**Densities of states near the Fermi level for a set of crystals of four elements**

We computed the densities of states near the Fermi level of 9 crystals of four elements with LDA in VASP. The values are listed below. Before these calculations, the structures were relaxed with a different method, r2SCAN. The mean atomic mass in the table is not a result of the calculations. It follows directly from the chemical formula.

| crystal | mean atomic mass (u) | DOS within 0.2 eV of the Fermi level (states/eV per atom) |
|---|---|---|
| KLiBi2O6 (R3m) | 56.0 | 1.066 |
| TiAlCoCu (Pmm2) | 49.3 | 0.765 |
| CoNi2Pd3Si3 (I-4m2) | 64.4 | 0.668 |
| NiAuPd4Sn2 (Pmmm) | 114.8 | 0.478 |
| ZrW2MoN4 (P3m1) | 76.4 | 0.372 |
| Ni2PdRuGe4 (Pm) | 76.9 | 0.362 |
| LuAuSeS (I4_1md) | 120.7 | 0.215 |
| LiIn2BiSe2 (I-4m2) | 100.6 | 0.121 |
| In5As2PN2 (R3m) | 78.3 | 0.121 |

In most cases, a higher mean atomic mass goes together with a lower density of states near the Fermi level. The trend does not hold for NiAuPd4Sn2 and Ni2PdRuGe4. Although NiAuPd4Sn2 has the higher mean atomic mass of the two (114.8 u against 76.9 u), its density of states near the Fermi level is higher than that of Ni2PdRuGe4 (0.478 states/eV per atom against 0.362 states/eV per atom).